## Effective electron mass and lattice parameter c of crystals with the wurtzite structure

We calculate the effective electron mass and lattice parameter c of 6 crystals with the wurtzite structure with PBEsol, using Quantum ESPRESSO, and collect the results in the table below.

| crystal | electron mass (mₑ) | c (Å) |
|---|---|---|
| AlSb | 0.150 | 7.1430 |
| CuCl | 0.208 | 6.1804 |
| BAs | 0.309 | 5.5683 |
| BP | 0.341 | 5.2748 |
| GaN | 0.171 | 5.1844 |
| BN | 0.408 | 4.2053 |

As a rule, where the effective electron mass is larger, the lattice parameter c is smaller. One departure is seen for BAs, whose effective electron mass of 0.309 mₑ is larger than the 0.171 mₑ of GaN, while its lattice parameter c of 5.5683 Å is larger than the 5.1844 Å of GaN. The lattice parameter c ranges from 4.2053 Å for BN to 7.1430 Å for AlSb. On average, the lattice parameter c comes to 5.0161 Å for the 3 crystals that contain boron and to 6.1693 Å for the rest.